Table of maximum zone-centre phonon frequency without LO shift and volume per atom for crystals that contain lanthanum

I calculated the maximum zone-centre phonon frequency without LO shift and volume per atom of 8 crystals that contain lanthanum with SevenNet-0, using SevenNet 0.13.0, and collected the results in the following table.

```
crystal,structure,"max. phonon at Γ, no LO shift (cm⁻¹)",volume per atom (Å³)
La2PdPtBi2,R3m,110.99,28.276
La4InGe4Sn,P4/m,181.57,26.668
LiLa3In4,I4mm,182.82,29.122
LaNbSe4,C2/c,261.59,27.367
LaRu2Si2,I4/mmm,328.46,18.019
La4SeSO4,P2/m,421.94,20.420
LaZrFe4Si4,C2/m,424.69,14.872
SrLa2Hf3O9,P-3m1,656.87,14.216
```

LiLa3In4 had the largest volume per atom of all the crystals, 29.122 Å³, whereas the volume per atom of SrLa2Hf3O9 was the smallest, 14.216 Å³. Crystals with a larger volume per atom tended to have a lower maximum zone-centre phonon frequency without LO shift. An exception to this was LiLa3In4: its volume per atom (29.122 Å³) was larger than that of La2PdPtBi2 (28.276 Å³), but its maximum zone-centre phonon frequency without LO shift (182.82 cm⁻¹) was higher than that of La2PdPtBi2 (110.99 cm⁻¹).